# Films that contain silicon: density of states near the Fermi level and work function

I ran 8 films that contain silicon through GPAW at the r2SCAN level. The table gives their density of states near the Fermi level and work function. The structures were relaxed first, with PBEsol. These calculations used them as they were.

```
crystal        crystal structure                     film  DOS within 0.2 eV of the Fermi level (states/eV per atom)  work function (eV)
HfTiSi4(010)                Amm2                    5.4 Å                                                      0.777                 4.6
Ti2SiGe(100)                C2/m                    6.5 Å                                                      0.585                 3.6
WMoSi4(100)                 Cmmm                    6.8 Å                                                      0.578                 4.2
NiPdSi2(010)              Pmc2_1                   17.5 Å                                                      0.383                 4.3
Si2GeC(11-20)               P3m1                    5.1 Å                                                      0.358                 5.1
WSi2(001)                      –  12 Å, Si at the surface                                                      0.348                 4.6
Pt2Si(101)                I4/mmm                    9.8 Å                                                      0.271                 5.0
CoNiSi4(100)                C2/m                   18.5 Å                                                      0.180                 5.0
```

The highest density of states near the Fermi level in the table belongs to HfTiSi4(010) (0.777 states/eV per atom). The lowest belongs to CoNiSi4(100) (0.180 states/eV per atom). Crystals with a higher density of states near the Fermi level mostly have a smaller work function. It's a tendency, not a rule. WMoSi4(100) and HfTiSi4(010) are a counterexample. With 0.777 states/eV per atom against 0.578 states/eV per atom, HfTiSi4(010) has the higher density of states near the Fermi level. But its work function is larger: 4.6 eV, against 4.2 eV for WMoSi4(100).